Below are the calculated density of states near the Fermi level, formation energy and volume per atom of 15 crystals of space group Pmmm. All values come from PBEsol calculations in the unnamed plane-wave code.

```
crystal	DOS within 0.2 eV of the Fermi level (states/eV per atom)	formation energy (eV/atom)	volume per atom (Å³)
MnPd2Pt2Ru3	1.20	0.01	13.780
MnFeNi3Pd3	0.68	-0.09	12.533
ZrTa3C4	0.32	-0.76	11.318
HfTiSi2	0.49	-0.56	15.554
CoNiPd4Sn2	0.78	-0.33	14.657
HfTa3C4	0.32	-0.78	11.212
Al4CoNi2Ir	0.45	-0.71	12.083
ZrHf2NbSi4	0.52	-0.52	16.750
NiPdW2	0.95	0.08	13.990
Fe2Ni3Pt3	0.85	-0.16	12.582
Cu3Pt	0.36	-0.09	12.363
Zn2NiCu	0.40	-0.18	11.881
TiAl2NiCu4	0.60	-0.16	12.572
Fe2Co3Ni3	0.82	-0.04	10.595
TiTa3C4	0.33	-0.79	10.703
```

The density of states near the Fermi level and the formation energy tend to rise together: a higher density of states near the Fermi level usually comes with a higher formation energy. The tendency fails for CoNiPd4Sn2 and Cu3Pt. Although CoNiPd4Sn2 has the higher density of states near the Fermi level, 0.78 states/eV per atom against 0.36 states/eV per atom, its formation energy of −0.33 eV/atom is lower than the −0.09 eV/atom of Cu3Pt.